**Crystals that contain tin: band gaps**

Here we look at 7 crystals that contain tin. Their band gaps were calculated with HSE06@PBE, using GPAW 26.7.0, and are collected in the table. The structures were not relaxed with the same method: that step was done earlier with PBE+D3(BJ). Unlike the other columns, the mean atomic mass comes straight from the formula and not from the calculations.

| crystal | structure | band gap (eV) | mean atomic mass (u) |
|---|---|---|---|
| MgCd2Sn3O6 | P4mm | 0.9 | 58.4 |
| Sn5Se9S | P3m1 | 1.0 | 89.1 |
| ZrSnSe4 | P-3m1 | 1.0 | 87.6 |
| SnBr4 | I4/mmm | 1.1 | 87.7 |
| Sn2CO2 | I-4m2 | 1.3 | 56.3 |
| SnNCl | P3m1 | 1.9 | 56.1 |
| GeSnS4 | I4_1/a | 2.0 | 53.3 |

Crystals with a larger band gap mostly have a lower mean atomic mass. A case that runs against it is SnBr4, whose band gap of 1.1 eV exceeds the 0.9 eV of MgCd2Sn3O6, while its mean atomic mass of 87.7 u is higher than the value for MgCd2Sn3O6, 58.4 u. The largest band gap in the table is that of GeSnS4, at 2.0 eV. At the other end stands MgCd2Sn3O6, with 0.9 eV.